## Overview of crystals of space group Pm with calculated density, volume per atom and formation energy

This table gives calculated values, not measured ones: the density, volume per atom and formation energy of 13 crystals of space group Pm, obtained with PBEsol in VASP 6.6.1.

```
crystal       density (g/cm³)  volume per atom (Å³)  formation energy (eV/atom)
AlGa3InSb5               5.32                  30.0                     -0.0889
AlIn3As4                 5.20                  26.8                     -0.2359
Mg3Zn5S8                 3.33                  20.5                     -1.0288
AlGa2As2N                5.06                  18.1                     -0.3094
ScVAlAs                  5.04                  16.3                     -0.4173
ZrTiV2Si4                5.07                  14.5                     -0.6289
Ti4IrW3Si8               8.53                  14.1                     -0.4582
CoNi2PdGe4               8.70                  13.7                     -0.3775
Ni2PdPtSi3Ge             8.80                  13.6                     -0.5887
Ni3PdSi3Ge               7.09                  12.9                     -0.5260
CoNi5Ir2Si8              8.04                  12.4                     -0.6356
Al6GaInN8                4.27                  11.1                     -1.1817
ScGa2BN4                 4.92                  10.6                     -0.7899
```

The volume per atom ranges from 10.6 Å³ for ScGa2BN4 to 30.0 Å³ for AlGa3InSb5. A larger volume per atom tends to go with a higher formation energy in this table. Counter to this tendency, the formation energy of Mg3Zn5S8 (-1.0288 eV/atom) is lower than that of CoNi2PdGe4 (-0.3775 eV/atom), even though the volume per atom of Mg3Zn5S8 is larger (20.5 Å³ vs 13.7 Å³). For the 3 crystals that contain indium, the mean volume per atom comes to 22.6 Å³. The remaining crystals average 14.7 Å³.